This table holds Debye temperature, c-axis Drude plasma energy and c-axis product of resistivity and mean free path of 6 crystals that contain carbon, each computed with PBEsol using the unnamed plane-wave code.

| crystal | elastic Debye temperature (K) | c-axis Drude plasma energy (eV) | c-axis product of resistivity and mean free path (×10⁻¹⁶ Ω m²) |
|---|---|---|---|
| TaNbMoC2 (R3m) | 540 | 6.34 | 7.38 |
| Mo2AlC (P-6m2) | 587 | 2.41 | 30.22 |
| Ti2GaC (R-3m) | 592 | 2.53 | 39.19 |
| ZrAlC2 (R-3m) | 599 | 5.17 | 8.77 |
| WC (WC type) | 656 | 3.24 | 27.89 |
| Zr3C2N (P-3m1) | 730 | 4.27 | 22.75 |

The Debye temperature is highest for Zr3C2N and lowest for TaNbMoC2, at 730 K and 540 K. No clear link between the Debye temperature and the c-axis product of resistivity and mean free path is visible here. For Ti2GaC and ZrAlC2 the Debye temperature is close, 592 K against 599 K, while the c-axis product of resistivity and mean free path clearly differs, 39.19 ×10⁻¹⁶ Ω m² against 8.77 ×10⁻¹⁶ Ω m².